### Sheets that contain zirconium: electron affinity, ionisation energy and band gap

The table below lists the electron affinity, ionisation energy and band gap of 8 sheets that contain zirconium, all calculated with optB88-vdW in CP2K 2026.2.

| crystal | form | electron affinity (eV) | ionisation energy (eV) | band gap (eV) |
|---|---|---|---|---|
| Zr2HfTiSe8 | single layer | 5.47 | 5.662 | 0.19 |
| ZrSe2 | single layer | 5.31 | 5.828 | 0.52 |
| ZrIN | 2 layers | 4.70 | 5.448 | 0.74 |
| ZrHfSnSeS5 | single layer | 5.78 | 6.545 | 0.76 |
| ZrHf4TiS12 | single layer | 5.79 | 6.689 | 0.90 |
| Zr2PtSnS8 | single layer | 5.66 | 6.565 | 0.91 |
| ZrS2 | parallel, S over S | 5.75 | 6.845 | 1.10 |
| ZrNCl | 2 layers | 5.11 | 6.937 | 1.83 |

At one end of the range stands ZrNCl, with a band gap of 1.83 eV, and at the other Zr2HfTiSe8, with 0.19 eV. Crystals with a higher ionisation energy tend to have a larger band gap as well. An example of an exception is provided by Zr2HfTiSe8 and ZrIN. The ionisation energy is higher for Zr2HfTiSe8 (5.662 eV) than for ZrIN (5.448 eV), but the band gap is smaller for Zr2HfTiSe8, at 0.19 eV against 0.74 eV. The mean band gap is 0.49 eV among the 3 crystals that contain selenium and 1.10 eV among the remaining ones.